For 6 crystals of space group P-3m1 that contain ruthenium, the Young's modulus, transverse speed of sound and elastic constant C13 were computed with SevenNet-l3i5. The program used was SevenNet. The table summarises the results.

| crystal | Young's modulus (GPa) | transverse speed of sound (km/s) | C13 (GPa) |
|---|---|---|---|
| Al3Ni2Ru | 135 | 2.72 | 136.28 |
| Co2RuSi6 | 65 | 2.06 | 152.46 |
| PdRu | 163 | 2.26 | 163.18 |
| NiRu5 | 214 | 2.63 | 186.08 |
| Co3Ni2Ru | 210 | 2.85 | 148.05 |
| IrRu | 269 | 2.40 | 265.50 |

The table suggests a connection between Young's modulus and elastic constant C13. Crystals with a higher Young's modulus usually show a higher elastic constant C13 as well. Not every crystal fits this picture. For Al3Ni2Ru the Young's modulus is 135 GPa, which is higher than the 65 GPa of Co2RuSi6, but for Co2RuSi6 the elastic constant C13 is 152.46 GPa, and that of Al3Ni2Ru, 136.28 GPa, is lower. Among these crystals, the elastic constant C13 is highest for IrRu and lowest for Al3Ni2Ru, with values of 265.50 GPa and 136.28 GPa respectively.